Table of elastic constant C11, bulk modulus, volume per atom and Young's modulus for crystals of two elements

This table collects our CHGNet 0.3.0 results for the elastic constant C11, bulk modulus, volume per atom and Young's modulus of 17 crystals of two elements. We run all calculations in the chgnet package.

```
crystal	C11 (GPa)	bulk modulus (GPa)	volume per atom (Å³)	Young's modulus (GPa)
Na3As (P6_3/mmc)	27.4	18	25.6	15.1
GeO2 (P4_12_12)	49.3	20	15.2	45.6
NaH (rock salt)	50.0	33	14.0	30.7
LaZn (CsCl type)	48.0	44	26.5	22.0
YZn (CsCl type)	65.3	54	23.1	28.8
HgS (rock salt)	66.2	61	21.7	15.8
MgSe (rock salt)	126.6	61	20.8	31.3
Si2Sn (P3m1)	93.4	65	25.2	47.9
CaCu5 (P6/mmm)	123.8	86	15.1	84.4
WSi2 (P6_422)	178.5	135	13.6	65.7
Ga2O3 (R-3)	284.5	136	10.6	161.6
HfCo (CsCl type)	164.2	140	15.8	48.6
Cu3Pd (Cu3Au type)	161.4	142	12.8	84.3
Au3Pd (Cu3Au type)	155.0	146	17.4	40.0
CoSi2 (fluorite)	196.1	163	12.9	73.1
WP (WC type)	211.8	196	14.4	94.8
GeC (zinc blende)	220.4	203	12.2	73.2
```

In most cases, a higher Young's modulus goes with a higher elastic constant C11. The tendency does not hold for CaCu5 and WSi2. Although CaCu5 has the higher Young's modulus of the two, 84.4 GPa against 65.7 GPa, its elastic constant C11 of 123.8 GPa is lower than the 178.5 GPa of WSi2. Of all entries, Ga2O3 shows the highest Young's modulus (161.6 GPa) and Na3As the lowest Young's modulus (15.1 GPa).